### Calculated maximum shift of a host atom and maximum gap near the Fermi level for zinc interstitials

We calculated the maximum shift of a host atom and maximum gap near the Fermi level of 12 zinc interstitials with r2SCAN, using the unnamed code, and list them in the table.

```
crystal	crystal structure	defect	max. shift of a host atom (Å)	max. gap near the Fermi level (eV)
MgZn3Hg2S6	Cm	Zn interstitial, cell of 25 atoms	1.43	1.14
ZnHg2TeS2	Imm2	Zn interstitial, cell of 31 atoms	1.57	0.31
Zn5Be2Se3S4	R3m	Zn interstitial, cell of 57 atoms	0.21	1.00
MgZnCd2S2O2	Amm2	Zn interstitial, cell of 33 atoms	1.56	0.92
ZnCd3S4	P-42m	Zn interstitial, −0.5% biaxial strain in the (001) plane, cell of 33 atoms	0.17	1.18
Zn2SeS	P-4m2	Zn interstitial, cell of 33 atoms	0.13	1.38
Zn5CdO6	P3m1	Zn interstitial, cell of 37 atoms	1.34	0.32
MgZnCdO3	Cm	Zn interstitial, cell of 37 atoms	0.33	1.07
Zn5Cd5Te8S2	Cm	Zn interstitial, cell of 41 atoms	1.22	1.17
MgZn3O4	P3m1	Zn interstitial, cell of 33 atoms	0.81	0.83
ZnO	P4_2/mnm	Zn interstitial, +3% biaxial strain in the (001) plane, cell of 33 atoms	1.49	0.58
Mg2ZnCdO4	P3m1	Zn interstitial, cell of 33 atoms	1.23	0.69
```

- The maximum shift of a host atom ranges from 0.13 Å for the Zn interstitial in Zn2SeS up to 1.57 Å for the Zn interstitial in ZnHg2TeS2.
- Crystals with a larger maximum gap near the Fermi level tend to have a smaller maximum shift of a host atom.
- One exception is the Zn interstitial in MgZn3Hg2S6, which has a larger maximum gap near the Fermi level than the Zn interstitial in MgZn3O4 (1.14 eV against 0.83 eV) but a larger maximum shift of a host atom (1.43 Å against 0.81 Å).
- The same departure appears when the Zn interstitial in MgZnCd2S2O2 is set against the Zn interstitial in Zn5CdO6, since the Zn interstitial in MgZnCd2S2O2 has the larger maximum gap near the Fermi level of the two (0.92 eV versus 0.32 eV) while its maximum shift of a host atom is larger, at 1.56 Å as opposed to 1.34 Å.
- For the Zn interstitial in ZnCd3S4 and the Zn interstitial in Zn5Cd5Te8S2, the maximum gaps near the Fermi level nearly agree at 1.18 eV and 1.17 eV, while the maximum shifts of a host atom, 0.17 Å and 1.22 Å, are clearly apart.